Densities of states near the Fermi level for a set of crystals that contain carbon

We calculated the densities of states near the Fermi level for 7 crystals that contain carbon using SCAN in VASP, and the results are gathered in the table. The geometries used here come from an earlier relaxation with LDA, not with the method that produced the tabulated values. Keep in mind that the mean atomic mass is simply worked out from the formula and is not an output of the calculations.

| crystal | structure | DOS within 0.2 eV of the Fermi level (states/eV per atom) | mean atomic mass (u) |
|---|---|---|---|
| Al4SnC2 | R3m | 0.205 | 36 |
| Ti4AlGeC2 | P-6m2 | 0.357 | 39 |
| Ta2VC3 | Immm | 0.397 | 75 |
| Hf2GeSnC2 | P3m1 | 0.276 | 95 |
| GeSnPb2C2 | P3m1 | 0.368 | 105 |
| Ta4AlGeC2 | P-6m2 | 0.332 | 106 |
| PbC | R-3m | 0.327 | 110 |

If you sort the entries by density of states near the Fermi level, the mean atomic mass does not follow any clear pattern. Not every crystal here has been made, and these calculations cannot tell which ones can be. Some exist only on paper.